**Crystals that contain arsenic: band gap, density and mean nearest-neighbour distance**

Set: 13 crystals that contain arsenic. Quantities: band gap, density and mean nearest-neighbour distance. Source: r2SCAN calculations in the unnamed plane-wave code. The mean atomic mass was not computed in these runs. It is set by the composition.

```
crystal              mean atomic mass (u)  band gap (eV)  density (g/cm³)  mean nearest-neighbour distance (Å)
SrAuAs (P6_3/mmc)                   119.8           0.00              8.0                                 2.85
Sn3As4 (P6_3/m)                      93.7           0.00              4.7                                 2.63
AlInSbAs3 (Imm2)                     81.4           0.00              4.8                                 2.59
AlInSbAs (Pmm2)                      84.6           0.57              4.9                                 2.59
Ge3Sn3As8 (R-3m)                     83.8           0.00              5.7                                 2.57
AlGaIn2As4 (Pm)                      78.3           0.69              5.1                                 2.50
GaAl3As4 (Amm2)                      56.3           1.57              4.1                                 2.46
Ga2In2AsP3 (Cm)                      67.1           1.08              4.8                                 2.43
Al3Ga2In3As2P6 (P1)                  56.3           1.49              4.1                                 2.41
GaNi5As (P4/mmm)                     62.6           0.00              8.7                                 2.37
AlGa3AsPN2 (Cm)                      46.3           0.26              4.9                                 2.07
SrAs2O6 (P-31m)                      37.1           4.40              4.9                                 1.91
In2B2SbAsN2 (R3m)                    59.5           0.00              6.1                                 1.86
```

Top of the range in mean nearest-neighbour distance: SrAuAs, 2.85 Å. Bottom: In2B2SbAsN2, 1.86 Å. In most cases, where the mean nearest-neighbour distance is larger, the mean atomic mass is higher. GaAl3As4 goes against this. Its mean nearest-neighbour distance is larger than that of GaNi5As (2.46 Å against 2.37 Å). Yet its mean atomic mass is lower (56.3 u against 62.6 u). One more exception concerns AlGa3AsPN2 and In2B2SbAsN2. The mean nearest-neighbour distance is 2.07 Å for AlGa3AsPN2 and 1.86 Å for In2B2SbAsN2, so it is larger for AlGa3AsPN2. The mean atomic mass is 46.3 u for AlGa3AsPN2 and 59.5 u for In2B2SbAsN2. So AlGa3AsPN2 has the lower mean atomic mass here as well.